## Crystals that contain carbon: volume per atom and maximum zone-centre phonon frequency without LO shift

We calculate the volume per atom and maximum zone-centre phonon frequency without LO shift of 14 crystals that contain carbon with CHGNet 0.3.0, using the chgnet package, and collect the results in the table below. The mean atomic mass is fixed by the formula and needs no calculation.

| crystal | mean atomic mass (u) | volume per atom (Å³) | max. phonon at Γ, no LO shift (cm⁻¹) |
|---|---|---|---|
| Cs2PtC2 (P-3m1) | 96.98 | 31.115 | 1696.67 |
| Rb2PtC2 (P-3m1) | 78.01 | 26.503 | 1699.74 |
| K2PtC2 (P-3m1) | 59.46 | 24.159 | 1726.26 |
| SrC2 (I4/mmm) | 37.21 | 19.252 | 1773.21 |
| InC (P6_3/mmc) | 63.42 | 16.381 | 438.80 |
| Ti2InC (P6_3/mmc) | 55.64 | 15.342 | 467.58 |
| Si3C (P3m1) | 24.07 | 14.102 | 679.22 |
| Si3C (R3m) | 24.07 | 14.086 | 679.41 |
| ZrC (rock salt) | 51.62 | 13.144 | 348.72 |
| Mo2C (Pbcn) | 67.97 | 12.608 | 536.55 |
| SrFeCO2 (P4/mmm) | 37.49 | 12.111 | 456.69 |
| NbC (rock salt) | 52.46 | 11.436 | 96.15 |
| SrCoCO2 (P4/mmm) | 38.11 | 11.404 | 225.90 |
| Ti3CN2 (P-3m1) | 30.60 | 9.793 | 564.24 |

The data show a broad trend in which the volume per atom is larger where the maximum zone-centre phonon frequency without LO shift is higher. Compared with ZrC, Ti3CN2 has a higher maximum zone-centre phonon frequency without LO shift (564.24 cm⁻¹ against 348.72 cm⁻¹) but a smaller volume per atom (9.793 Å³ against 13.144 Å³), contrary to the trend.